Listed below are the longitudinal speed of sound, Debye temperature and formation energy of 15 crystals of four elements. The numbers come from calculations with SevenNet-0 as the method and SevenNet as the code.

```
crystal      structure  longitudinal speed of sound (km/s)  elastic Debye temperature (K)  formation energy (eV/atom)
Ba3ZrSn2O9        Cmmm                                 6.2                            479                       -2.59
CaHfO2F2           R3m                                 5.7                            428                       -3.58
AlGa2P3O12          C2                                 4.8                            418                       -2.34
Al3InBP5            Cm                                 6.6                            409                       -0.38
HfTaNb2O8         Pmmm                                 6.1                            396                       -2.75
CaZr2PbO6         Amm2                                 5.2                            374                       -2.84
TaVCN             R-3m                                 5.5                            367                       -0.79
Hf2VCN2          P-3m1                                 5.8                            365                       -1.24
HfZn4SiO8          I-4                                 5.3                            327                       -2.10
MgZnSeS           P3m1                                 4.8                            284                       -1.03
Ni3PtSi2Ge2         Pm                                 4.7                            270                       -0.46
Li3LaBiP          P3m1                                 3.8                            243                       -0.85
Al2In2SbAs3        R3m                                 4.1                            227                       -0.28
Mg2CuAgAs2       P-4m2                                 4.0                            186                       -0.30
ZnInNiAs          P3m1                                 3.7                            174                       -0.17
```

No crystal here exceeds ZnInNiAs in formation energy, which reaches -0.17 eV/atom, and none falls below CaHfO2F2, which comes to -3.58 eV/atom. In most pairs of crystals, the one with the higher Debye temperature has the lower formation energy. The tendency does not hold for Al3InBP5 compared with HfZn4SiO8. With 409 K its Debye temperature is higher than the 327 K of HfZn4SiO8, while its formation energy of -0.38 eV/atom is higher than -2.10 eV/atom. CaZr2PbO6 and TaVCN have nearly the same Debye temperature, 374 K and 367 K, but clearly different formation energy: -2.84 eV/atom against -0.79 eV/atom.

Not all of the crystals here are known to be makeable. Some exist only on paper, and the calculations do not settle the question.